**Table of band gaps for crystals that contain tungsten**

The table below gives the band gaps of 7 crystals that contain tungsten, calculated with revPBE in FLEUR MaX-R8.1. The structures used here had already been relaxed with another method, rev-vdW-DF2. Unlike the other columns, the mean atomic mass needs no calculation, since the formula alone fixes it.

| crystal | structure | mean atomic mass (u) | band gap (eV) |
|---|---|---|---|
| ZrWSe4 | P2/m | 98.49 | 0.000 |
| ZrWTe4 | P2/m | 130.91 | 0.000 |
| CrWTe4 | P-6m2 | 124.37 | 0.000 |
| CrWSe4 | P-6m2 | 91.95 | 0.352 |
| W2SeS3 | P-3m1 | 90.47 | 0.852 |
| W2SeS3 | P3m1 | 90.47 | 0.985 |
| WS2 | P6_3/mmc | 82.65 | 1.030 |

In most cases, going to a crystal with a higher mean atomic mass brings a smaller band gap.